## Maximum zone-centre phonon frequency without LO shift and minimum optical phonon frequency for crystals that contain tellurium

We calculated the maximum zone-centre phonon frequency without LO shift and minimum optical phonon frequency of 15 crystals that contain tellurium. The method was MACE-MPA-0+D3(BJ), and the program was MACE 0.3.16. The results are in the table. The mean atomic mass came from the formula alone, not from the calculations.

| crystal | mean atomic mass (u) | max. phonon at Γ, no LO shift (cm⁻¹) | min. optical phonon at Γ (cm⁻¹) |
|---|---|---|---|
| CuBiTeCl2 (Cmcm) | 94 | 286.62 | -91.3 |
| P2TeO8 (C2/m) | 29 | 1202.85 | -70.9 |
| In2TeSe (P6_3mc) | 109 | 205.12 | 13.6 |
| Ga2In6Te3Se5 (Pm) | 100 | 240.19 | 15.7 |
| GaInTeSe (P-3m1) | 98 | 250.67 | 16.4 |
| Zn3Hg3Te5Se (P3m1) | 126 | 179.68 | 17.8 |
| W3MoTe8 (Pmm2) | 139 | 249.58 | 19.3 |
| MgZn3CdTe5 (R3m) | 97 | 269.77 | 22.0 |
| MnBi2Te2Se2 (R-3m) | 127 | 176.75 | 33.7 |
| Bi4Sb2Te9 (C2/m) | 149 | 165.07 | 38.0 |
| NaTeHO4 (P2_1/c) | 31 | 2594.65 | 40.2 |
| Sb2Te2Se (Pm) | 116 | 182.76 | 51.3 |
| AlCuTe2 (I-42d) | 86 | 309.55 | 53.7 |
| Mo3Te2Se3S (Cm) | 90 | 369.61 | 70.4 |
| Al2TeO6 (Cmmm) | 31 | 787.63 | 131.1 |

No clear pattern connected minimum optical phonon frequency with maximum zone-centre phonon frequency without LO shift among these crystals. The minimum optical phonon frequency was highest for Al2TeO6 (131.1 cm⁻¹) and lowest for CuBiTeCl2 (-91.3 cm⁻¹).

A negative phonon frequency in the table was not a real negative value. It stood for an imaginary frequency. Imaginary frequencies indicated that the structure was unstable in this form.